Each row holds one of 9 crystals that contain iron, with its maximum atomic spin moment, formation energy and mean nearest-neighbour distance as calculated by PBEsol in VASP 6.6.1.

```
crystal	structure	max. spin moment of an atom (μB)	formation energy (eV/atom)	mean nearest-neighbour distance (Å)
SrFeSiO2	P4/mmm	2.36	-0.73	2.23
FeCoB2	Imma	1.19	-0.44	1.95
MnFeB8	P2/m	0.53	-0.28	1.76
YFeNi2Pt2	Amm2	2.66	-0.49	2.51
FeNiPt2	P4/mmm	3.11	-0.19	2.63
Ta5NbFe2S12	P321	0.42	-1.12	2.32
Fe3NiB4	Imm2	1.35	-0.42	1.95
FeNiPt2	P3m1	2.77	-0.04	2.53
FeCo2Ni5	Pm	2.58	-0.02	2.44
```

In most cases, a crystal whose mean nearest-neighbour distance is larger also has a larger maximum atomic spin moment. Ta5NbFe2S12 and Fe3NiB4 run against this tendency: Ta5NbFe2S12 has the larger mean nearest-neighbour distance (2.32 Å against 1.95 Å), yet its maximum atomic spin moment is smaller (0.42 μB against 1.35 μB). FeNiPt2 (P4/mmm) has the largest maximum atomic spin moment in the table, at 3.11 μB, and Ta5NbFe2S12 has the smallest, at 0.42 μB.